## Table of band gap and ionisation energy for films with (11-20) faces

Using VASP 6.6.1 with revPBE+D3(BJ), band gap and ionisation energy were computed for 8 films with (11-20) faces, and these values make up the table below. These values were computed on structures relaxed beforehand with PBEsol.

| crystal | crystal structure | film | band gap (eV) | ionisation energy (eV) |
|---|---|---|---|---|
| Ca2BrCl3(11-20) | P-6m2 | 7.1 Å | 4.3 | 6.22 |
| AlAuTe2(11-20) | R3m | 4.5 Å | 2.0 | 5.37 |
| GaInP2(11-20) | P3m1 | 8.0 Å | 1.7 | 5.34 |
| GaInN2(11-20) | P3m1 | 8.4 Å | 0.8 | 5.23 |
| CaLiGaAs2(11-20) | P3m1 | 8.3 Å | 0.7 | 4.02 |
| Li2AlAuAs2(11-20) | R3m | 8.5 Å | 0.6 | 3.95 |
| Al4SbAsP2(11-20) | R3m | 10.0 Å | 0.4 | 4.89 |
| KHgSb(11-20) | P6_3/mmc | 7.2 Å | 0.3 | 3.73 |

Next, set band gap against ionisation energy. On the whole, the crystals with a larger band gap are those with a higher ionisation energy. Against the tendency, CaLiGaAs2(11-20) combines a larger band gap than Al4SbAsP2(11-20) (0.7 eV against 0.4 eV) with an ionisation energy that is lower (4.02 eV against 4.89 eV).